Calculations with HSEsol in VASP provide the maximum atomic spin moment and maximum gap near the Fermi level of the 9 point defects in crystals that contain oxygen shown in the table below. The crystal structures had been relaxed beforehand with PBEsol.

```
crystal    crystal structure                        defect  max. spin moment of an atom (μB)  max. gap near the Fermi level (eV)
SiGeO4                  Pmmm                        25% Fe                             1.811                                1.79
SrTiO3      cubic perovskite                         25% V                             0.856                                1.99
HfO2                  Pca2_1                        25% Nb                             0.833                                3.08
PbTiO3                  P4mm                      8.33% Cl                             0.771                                2.06
TiSnO4                Pmn2_1  Sn vacancy, cell of 23 atoms                             0.690                                1.24
Ta2O5                   Pmmn                        25% Hf                             0.345                                2.09
Al2GaInO6              P-3m1    Cd-doped, cell of 40 atoms                             0.337                                2.80
LaYO3                  P-3m1                      16.7% Ba                             0.155                                5.22
Sc2AlInO6                 R3    Mg-doped, cell of 40 atoms                             0.105                                5.17
```

A larger maximum gap near the Fermi level is, for the most part, accompanied by a smaller maximum atomic spin moment. SrTiO3 with 25% V departs from this trend. Its maximum gap near the Fermi level is larger than that of the Sn vacancy in TiSnO4 (1.99 eV against 1.24 eV), yet its maximum atomic spin moment is larger (0.856 μB against 0.690 μB).